## Volume per atom, minimum optical phonon frequency and density of crystals of 5 elements

This table holds volume per atom, minimum optical phonon frequency and density for 9 crystals of 5 elements. The values come from MACE-MPA-0 calculations run in MACE.

| crystal | volume per atom (Å³) | min. optical phonon at Γ (cm⁻¹) | density (g/cm³) |
|---|---|---|---|
| LaLuCu2Te2O2 (P4mm) | 19.6 | 34.44 | 7.7 |
| BaSrHfPbO6 (P4_2/mmc) | 15.3 | −158.78 | 7.7 |
| ZnCu2SiSe2S2 (C2) | 20.1 | 69.67 | 4.6 |
| MgZnGa2In2O8 (Pm) | 12.1 | 88.98 | 5.7 |
| Al3B3Bi2SbAs3 (Cm) | 21.8 | 70.56 | 5.6 |
| SrZrHfPbO6 (I-4) | 14.3 | −85.31 | 7.7 |
| BaNaCePO6 (F-43m) | 13.0 | 79.37 | 5.5 |
| LaInCu2Te2O2 (P4mm) | 19.7 | 22.75 | 7.0 |
| KTaAlBiO6 (P4mm) | 12.3 | −71.23 | 7.5 |

MgZnGa2In2O8 tops the table in minimum optical phonon frequency with 88.98 cm⁻¹, while BaSrHfPbO6 comes last with −158.78 cm⁻¹. The minimum optical phonon frequency and the density tend to move in opposite directions: a higher minimum optical phonon frequency usually comes with a lower density. The tendency does not hold for MgZnGa2In2O8 and ZnCu2SiSe2S2. The minimum optical phonon frequency of MgZnGa2In2O8 is higher, at 88.98 cm⁻¹ against 69.67 cm⁻¹, but its density is higher: 5.7 g/cm³ against 4.6 g/cm³.

In the table above, a negative phonon frequency stands for an imaginary one, which means the structure is not stable in this form.